### Crystals of space group Amm2: Fermi velocities

For 7 crystals of space group Amm2 I ran PBEsol calculations in VASP. The table shows the resulting Fermi velocities. The average atomic mass is fixed by the formula, so it doesn't depend on the calculations.

| crystal | mean atomic mass (u) | mean Fermi velocity (×10⁵ m/s) |
|---|---|---|
| MnWB2 | 65 | 4.08 |
| TiMoH | 48 | 4.08 |
| SrZrSi2 | 59 | 3.99 |
| LaHfCoAu | 143 | 3.41 |
| LaZrCoAu | 122 | 3.27 |
| CoAgB2 | 47 | 2.94 |
| LaTiCoAu | 111 | 2.44 |

For these entries the mean atomic mass and the Fermi velocity look unrelated, at least without a clear trend one way or the other. Replacing one element by the next one down its group (LaTiCoAu 2.44 ×10⁵ m/s, LaZrCoAu 3.27 ×10⁵ m/s, LaHfCoAu 3.41 ×10⁵ m/s) raises the Fermi velocity every time. Averaged over the 4 crystals that contain cobalt, the Fermi velocity is 3.02 ×10⁵ m/s. For the rest it is 4.05 ×10⁵ m/s.